**Computed volume per atom and density of states near the Fermi level for crystals that contain hafnium**

Below are 8 crystals that contain hafnium. The columns give their volume per atom and density of states near the Fermi level. These values come from r2SCAN calculations in VASP. Mean atomic mass is taken from the formula. It is not part of the computed results.

```
crystal            volume per atom (Å³)  mean atomic mass (u)  DOS within 0.2 eV of the Fermi level (states/eV per atom)
HfMo (Cmmm)                      18.153                   137                                                        1.0
HfTi4CN4 (R3m)                   10.094                    44                                                        0.4
Zr2Hf2CN3 (R-3m)                 12.026                    74                                                        0.3
Hf4CN3 (R-3m)                    11.732                    96                                                        0.3
HfTaGe2 (P4/mmm)                 18.718                   126                                                        0.5
HfNb3Mo2C3 (P3m1)                13.800                    76                                                        0.5
HfCd3 (I4/mmm)                   20.756                   129                                                        0.4
HfW2Si6 (C2/m)                   14.318                    79                                                        0.2
```

The volume per atom mostly grows with the mean atomic mass. A few crystals may break this pattern. Compare Hf4CN3 with HfNb3Mo2C3. The mean atomic mass is higher for Hf4CN3, at 96 u against 76 u. The volume per atom of Hf4CN3, 11.732 Å³, is nevertheless smaller than that of HfNb3Mo2C3, 13.800 Å³. The 4 crystals that contain carbon have a mean volume per atom of 11.913 Å³. The remaining crystals average 17.986 Å³. The volume per atom ranges from 10.094 Å³ to 20.756 Å³. The low end is HfTi4CN4. The high end is HfCd3.